For 8 crystals that contain nickel, the table gives the density of states near the Fermi level and electron mean free path at 300 K as calculated with r2SCAN in the unnamed code. The column of mean atomic mass is derived from the formula and is not a result of the calculations.

```
crystal   structure  DOS within 0.2 eV of the Fermi level (states/eV per atom)  electron mean free path at 300 K (nm)  mean atomic mass (u)
NiCu2          Cmcm                                                       0.44                                     41                    62
NiB            Cmcm                                                       0.27                                     12                    35
Ni2W           Cmcm                                                       0.41                                     11                   100
HfNi2Si2     I4/mmm                                                       0.49                                      9                    70
Ta2Al3Ni       R-3m                                                       0.48                                      8                    84
Al2Ni        P2_1/m                                                       0.43                                      8                    38
NiTe2     CdI2 type                                                       0.52                                      6                   105
ZrNi2Sn    P6_3/mmc                                                       0.65                                      6                    82
```

Crystals with a longer electron mean free path at 300 K mostly have a lower density of states near the Fermi level. NiCu2 and Ni2W run against this tendency. NiCu2 has the longer electron mean free path at 300 K, 41 nm against 11 nm, but its density of states near the Fermi level, 0.44 states/eV per atom, is higher than the 0.41 states/eV per atom of Ni2W.